The data cover 13 crystals of three elements. Their density of states near the Fermi level and Fermi velocity were computed in SIESTA 5.4.2 at the PBE level. These calculations start from structures relaxed with PBEsol.

\begin{tabular}{lrrr}
\hline
crystal & structure & DOS within 0.2 eV of the Fermi level (states/eV per atom) & mean Fermi velocity (×10⁵ m/s) \\
\hline
TiCu2Mo & P4mm & 1.0 & 2.18 \\
Ni2MoSn & Heusler & 1.0 & 2.33 \\
VMnP2 & P-3m1 & 0.7 & 2.63 \\
TaAl2Ni & I4/mmm & 0.8 & 2.65 \\
Ni2PdPt & R-3m & 1.5 & 2.98 \\
Fe2CoPt & Pmmm & 1.0 & 3.05 \\
Ni2PtRu & R-3m & 1.4 & 3.16 \\
TaNbC2 & P-6m2 & 0.8 & 3.41 \\
ZrMoN2 & R-3m & 0.5 & 4.87 \\
WMoC & P3m1 & 0.5 & 6.62 \\
Ru2SiGe & Heusler & 0.2 & 8.87 \\
Hf2CN & P4/mmm & 0.2 & 9.27 \\
CuAu2Sn & P4mm & 0.3 & 9.79 \\
\hline
\end{tabular}

A mean density of states near the Fermi level of 1.3 states/eV per atom holds for the 3 crystals that contain platinum. The remaining crystals give a mean of 0.6 states/eV per atom. In most cases, the crystal with the higher density of states near the Fermi level has the lower Fermi velocity. Some pairs break this pattern. Ni2PtRu and VMnP2 form an exception. The density of states near the Fermi level of Ni2PtRu is 1.4 states/eV per atom, against 0.7 states/eV per atom for VMnP2. The Fermi velocity of Ni2PtRu is 3.16 ×10⁵ m/s, which is higher than the 2.63 ×10⁵ m/s of VMnP2. Ni2PdPt and TiCu2Mo form one more exception. With 1.5 states/eV per atom, Ni2PdPt has a higher density of states near the Fermi level than TiCu2Mo with 1.0 states/eV per atom. Even so, Ni2PdPt has a higher Fermi velocity, at 2.98 ×10⁵ m/s against 2.18 ×10⁵ m/s.